Computed electron affinity, minimum direct gap and ionisation energy for a set of films that contain yttrium

For each of the 8 films that contain yttrium below, the electron affinity, minimum direct gap and ionisation energy were calculated with HSE06@PBE, using GPAW 26.7.0. All structures used here had previously been relaxed with r2SCAN.

```
crystal        crystal structure    film  electron affinity (eV)  minimum direct gap (eV)  ionisation energy (eV)
YClO(100)                 P4/nmm   7.7 Å                    1.67                    6.167                    7.69
NaYS2(11-20)                R-3m   9.8 Å                    2.35                    3.038                    5.39
YN(001)                rock salt  17.2 Å                    2.63                    1.316                    3.95
Ba2YNbO6(110)              Fm-3m   9.0 Å                    2.66                    3.850                    6.51
YTlS2(11-20)                R-3m   7.9 Å                    2.69                    2.904                    5.21
YTeCl(11-20)              P6_3mc   6.4 Å                    2.83                    2.602                    5.43
YAsO4(001)                I4_1/a   8.4 Å                    2.89                    5.824                    8.68
YNbO4(010)                  C2/c  16.4 Å                    2.89                    5.499                    8.32
```

- Of the crystals listed, YAsO4(001) has the highest ionisation energy (8.68 eV) and YN(001) the lowest (3.95 eV).
- Crystals with a larger minimum direct gap generally have a higher ionisation energy as well, though not without exception.
- The tendency does not hold for YClO(100) and YAsO4(001). Although YClO(100) has a larger minimum direct gap (6.167 eV, against 5.824 eV for YAsO4(001)), its ionisation energy of 7.69 eV is lower than the 8.68 eV of YAsO4(001).
- Splitting the table, the 4 crystals that contain oxygen give a mean ionisation energy of 7.80 eV, while the others give 5.00 eV.